# A table of bulk modulus, elastic constant C44 and volume per atom for crystals that contain yttrium

Below you will find 9 crystals that contain yttrium, together with their bulk modulus, elastic constant C44 and volume per atom. These numbers were calculated using UPET and PET-OMat-S. Only the mean atomic mass column was not calculated in this way: it is taken from the formula.

```
crystal    structure  bulk modulus (GPa)  mean atomic mass (u)  C44 (GPa)  volume per atom (Å³)
GdY             R-3m                33.5                 123.1      13.51                  32.6
Y2MgSnS6       P-6m2                63.0                  51.3      31.10                  24.7
Y4ScAs5         I4/m                74.0                  77.5      35.26                  24.0
LaYCo6Sn4     P6/mmm               116.3                  88.0      66.21                  17.9
YAl3NiPd    P6_3/mmc               110.7                  55.8      70.02                  16.9
YTi2N       P6_3/mmc                84.6                  49.7      19.79                  16.7
Y2Sc2GaN5        R3m               174.0                  40.7      72.06                  12.4
Y2ScAlN4        R-3m               172.4                  38.2     105.55                  12.3
CsYCr2O6      P4/mmm               136.5                  42.2      73.41                  12.1
```

Of the crystals in the table, Y2ScAlN4 has the highest elastic constant C44, at 105.55 GPa, and GdY has the lowest, at 13.51 GPa. The elastic constant C44 and the bulk modulus tend to rise together in this table, although not without exception. Compare Y2MgSnS6 with YTi2N. Although Y2MgSnS6 has the higher elastic constant C44 of the two (31.10 GPa and 19.79 GPa), its bulk modulus of 63.0 GPa is lower than the 84.6 GPa of YTi2N.